**A table of volume per atom and transverse speed of sound for crystals that contain calcium**

We calculated the volume per atom and transverse speed of sound of 17 crystals that contain calcium with PET-MAD-S 1.6, using UPET. The table shows the results. The column for mean atomic mass follows from the formula of each crystal and does not depend on the calculations.

<table>
<tr><th>crystal</th><th>structure</th><th>mean atomic mass (u)</th><th>volume per atom (Å³)</th><th>transverse speed of sound (km/s)</th></tr>
<tr><td>SrCaBi</td><td>Imm2</td><td>112.2</td><td>36.194</td><td>2.081</td></tr>
<tr><td>CaLi</td><td>CsCl type</td><td>23.5</td><td>31.618</td><td>2.873</td></tr>
<tr><td>Ca3LaSn2</td><td>P-3m1</td><td>82.8</td><td>30.565</td><td>2.400</td></tr>
<tr><td>Ca3AsBr3</td><td>Pm-3m</td><td>62.1</td><td>29.714</td><td>2.678</td></tr>
<tr><td>SrCaAsBr</td><td>P4/mmm</td><td>70.6</td><td>29.409</td><td>2.768</td></tr>
<tr><td>CaPb2P2</td><td>P-3m1</td><td>103.3</td><td>27.833</td><td>1.500</td></tr>
<tr><td>CaSn3Se4</td><td>Pm-3m</td><td>89.0</td><td>27.174</td><td>2.226</td></tr>
<tr><td>Ca2As</td><td>I4/mmm</td><td>51.7</td><td>27.061</td><td>3.231</td></tr>
<tr><td>Ca3SnSe4</td><td>Pm-3m</td><td>69.4</td><td>26.500</td><td>2.740</td></tr>
<tr><td>CaGa2GeTe</td><td>P6_3mc</td><td>76.0</td><td>26.197</td><td>2.441</td></tr>
<tr><td>CaCuAuSn2</td><td>P2/c</td><td>107.6</td><td>22.843</td><td>1.646</td></tr>
<tr><td>Ca2AuC</td><td>Cmcm</td><td>72.3</td><td>20.872</td><td>1.922</td></tr>
<tr><td>Ca3Ag3As2P</td><td>P-6</td><td>69.4</td><td>20.845</td><td>2.707</td></tr>
<tr><td>SrCaPt10</td><td>P6/mmm</td><td>173.2</td><td>18.395</td><td>2.192</td></tr>
<tr><td>CaPbF4</td><td>R-3m</td><td>53.9</td><td>15.452</td><td>2.256</td></tr>
<tr><td>CaScAgN2</td><td>R3m</td><td>44.2</td><td>14.908</td><td>2.705</td></tr>
<tr><td>CaGe6N8</td><td>Imm2</td><td>39.2</td><td>13.703</td><td>3.544</td></tr>
</table>

As a tendency, the mean atomic mass decreases as the transverse speed of sound increases, so crystals with a higher transverse speed of sound mostly show a lower mean atomic mass. SrCaAsBr goes against this tendency: its transverse speed of sound is higher than that of CaPbF4 (2.768 km/s against 2.256 km/s), yet its mean atomic mass is higher (70.6 u against 53.9 u). Although CaSn3Se4 and SrCaPt10 are close in transverse speed of sound (2.226 km/s against 2.192 km/s), their mean atomic masses are clearly apart: 89.0 u for CaSn3Se4 and 173.2 u for SrCaPt10. Some of the crystals considered here exist only on paper, and the calculations do not show whether all of them can be made.